### Computed mean nearest-neighbour distance, formation energy and band gap in crystals of 5 elements

For 14 crystals of 5 elements, the mean nearest-neighbour distance, formation energy and band gap were calculated with LDA, using VASP. The values are collected below. The mean atomic mass is read off the formula, so it does not depend on the calculations.

| crystal | structure | mean atomic mass (u) | mean nearest-neighbour distance (Å) | formation energy (eV/atom) | band gap (eV) |
|---|---|---|---|---|---|
| HfNbSiGeO8 | I-4m2 | 41.68 | 1.7499 | -2.96 | 0.00 |
| BaCaTiRuO6 | Pmmm | 42.23 | 2.0815 | -2.86 | 0.00 |
| SrCa3Zn2W2O12 | P1 | 44.91 | 2.0108 | -2.85 | 3.01 |
| Sr3CaZn2W2O12 | P1 | 49.67 | 2.0317 | -2.85 | 2.96 |
| Lu2FeNi3B4C2 | C222 | 54.09 | 1.8215 | -0.56 | 0.00 |
| BaSrZrHfO6 | F-43m | 59.07 | 2.2213 | -3.73 | 3.36 |
| AlGaSb4P3N3 | P3m1 | 59.89 | 2.2199 | 0.12 | 0.00 |
| BaSrHfSnO6 | P4mm | 61.81 | 2.1897 | -3.22 | 2.82 |
| ZrTiPb2S2O4 | I4mm | 68.16 | 2.1510 | -2.22 | 1.19 |
| ZrHfTi2Si2Ge2 | Pm | 70.86 | 2.5511 | -0.82 | 0.00 |
| Zn8Cd2Te3Se4S3 | Pm | 77.14 | 2.4105 | -0.58 | 0.54 |
| Zn3CdTe2SeS | P3m1 | 84.35 | 2.4771 | -0.46 | 0.00 |
| Cr2Au6BrClO8 | P4mm | 84.95 | 2.0324 | -0.69 | 0.00 |
| Zn8Cd2Te5Se4S | Pm | 86.69 | 2.4636 | -0.49 | 0.40 |

The mean atomic mass and the mean nearest-neighbour distance tend to go together. A higher mean atomic mass usually comes with a larger mean nearest-neighbour distance. This does not hold for Cr2Au6BrClO8 against BaSrZrHfO6. With 84.95 u its mean atomic mass is higher than the 59.07 u of BaSrZrHfO6, but its mean nearest-neighbour distance is smaller: 2.0324 Å compared with 2.2213 Å. Of the crystals in the table, ZrHfTi2Si2Ge2 has the largest mean nearest-neighbour distance, 2.5511 Å, and HfNbSiGeO8 the smallest, 1.7499 Å. LDA usually gives band gaps that are smaller than those measured.